### Ionisation energy, electron affinity and band gap for a set of films that contain cadmium

The table below lists the ionisation energy, electron affinity and band gap of 10 films that contain cadmium. I calculated all values with PBEsol in Quantum ESPRESSO 7.5.

| crystal | crystal structure | film | ionisation energy (eV) | electron affinity (eV) | band gap (eV) |
|---|---|---|---|---|---|
| Cd2PI(11-20) | P3m1 | 4.3 Å | 5.69 | 3.43 | 2.258 |
| MnZnCdTe3(010) | Imm2 | 8.8 Å | 4.74 | 4.22 | 0.518 |
| CdSnO3(001) | C2/m | 14.1 Å | 6.97 | 6.08 | 0.892 |
| CdPbSe2(100) | Pmn2_1 | 6.1 Å | 4.96 | 4.20 | 0.754 |
| CdHgS2(11-20) | R3m | 8.3 Å | 5.76 | 4.66 | 1.101 |
| CdSnTeSe(11-20) | R3m | 8.5 Å | 4.52 | 3.92 | 0.599 |
| Cd3Te2Se(110) | – | 14 Å, Se at the surface | 5.35 | 4.36 | 0.984 |
| CaCdS2O8(010) | Amm2 | 10.4 Å | 7.57 | 3.95 | 3.624 |
| CsLaCdN2(100) | Cmc2_1 | 7.4 Å | 2.56 | 2.26 | 0.298 |
| Mg2ZnCdO4(110) | P4mm | 11.0 Å | 4.67 | 3.62 | 1.046 |

A larger band gap tends to come with a higher ionisation energy here, although the pattern is not strict. Among the exceptions I count Cd2PI(11-20) and CdSnO3(001). Here the crystal with the larger band gap, Cd2PI(11-20) (2.258 eV against 0.892 eV), has the lower ionisation energy (5.69 eV against 6.97 eV).